Computed band gap, electron affinity, mean nearest-neighbour distance and surface energy of films that contain gallium

The values in the table were obtained from r2SCAN calculations in VASP 6.6.1 and cover the band gap, electron affinity, mean nearest-neighbour distance and surface energy of 10 films that contain gallium.

| crystal | crystal structure | film | band gap (eV) | electron affinity (eV) | mean nearest-neighbour distance (Å) | surface energy (J/m²) |
|---|---|---|---|---|---|---|
| GaIn2Sb2As(11-20) | P3m1 | 4.4 Å | 1.44 | 3.688 | 2.61 | 0.398 |
| GaSb(10-10) | wurtzite | 7.5 Å | 0.75 | 4.004 | 2.61 | 0.471 |
| GaCuS2(110) | I-42d | 7.5 Å | 1.78 | 3.686 | 2.23 | 0.550 |
| Al2Ga3Sb5(100) | Imm2 | 8.7 Å | 0.94 | 3.954 | 2.65 | 0.603 |
| Al3Ga2As5(11-20) | R3m | 4.0 Å | 2.13 | 3.618 | 2.39 | 0.642 |
| Al4GaSb2As3(11-20) | R3m | 6.2 Å | 0.45 | 4.898 | 2.49 | 0.718 |
| Ga5As3P2(100) | Imm2 | 7.9 Å | 1.39 | 3.973 | 2.37 | 0.785 |
| AlGa2As3(11-20) | P3m1 | 6.0 Å | 0.57 | 4.828 | 2.44 | 0.815 |
| GaAlAs2(11-20) | R3m | 6.0 Å | 0.60 | 4.867 | 2.44 | 0.842 |
| InGaZnO4(11-20) | R3m | 6.6 Å | 2.10 | 4.412 | 1.94 | 1.222 |

The largest electron affinity in the table was found for Al4GaSb2As3(11-20) (4.898 eV), the smallest electron affinity for Al3Ga2As5(11-20) (3.618 eV). A larger band gap tended to go with a smaller electron affinity in this set. InGaZnO4(11-20) did not follow this tendency. Its band gap was larger than that of Al2Ga3Sb5(100) (2.10 eV against 0.94 eV), yet its electron affinity was larger, at 4.412 eV against 3.954 eV. Among the crystals in the table, 5 contain aluminium. Their mean electron affinity came to 4.433 eV, while the remaining crystals averaged 3.953 eV. A nearly equal band gap did not mean a similar electron affinity: Al3Ga2As5(11-20) (2.13 eV) and InGaZnO4(11-20) (2.10 eV) gave an electron affinity of 3.618 eV and 4.412 eV, respectively.